I ran MS2 calculations in VASP for 7 crystals that contain aluminium, and the table gives the resulting minimum direct gap and mean nearest-neighbour distance. The mean atomic mass follows from the formula alone and was not calculated.

```
crystal                minimum direct gap (eV)  mean atomic mass (u)  mean nearest-neighbour distance (Å)
AlGaBiAs (I2_12_12_1)                    0.271                 95.15                                2.533
AlIn2As3 (I-4m2)                         0.728                 80.23                                2.553
AlIn3N4 (Pc)                             0.455                 53.43                                2.017
LuYAl2O6 (R32)                           5.689                 41.38                                1.946
Y2ScAl2N5 (R3m)                          2.702                 34.68                                2.021
ScAlN2 (Pmmn)                            1.203                 24.99                                2.073
Al2O3 (R-3c)                             6.746                 20.39                                1.855
```

As a rule, though not without exceptions, a larger mean nearest-neighbour distance goes together with a smaller minimum direct gap in this table. Compare ScAlN2 with AlIn3N4. The mean nearest-neighbour distance is 2.073 Å for ScAlN2 and 2.017 Å for AlIn3N4, so it is larger for ScAlN2, yet the minimum direct gap of ScAlN2, 1.203 eV, is larger than the 0.455 eV of AlIn3N4. The mean nearest-neighbour distance ranges from 1.855 Å for Al2O3 to 2.553 Å for AlIn2As3.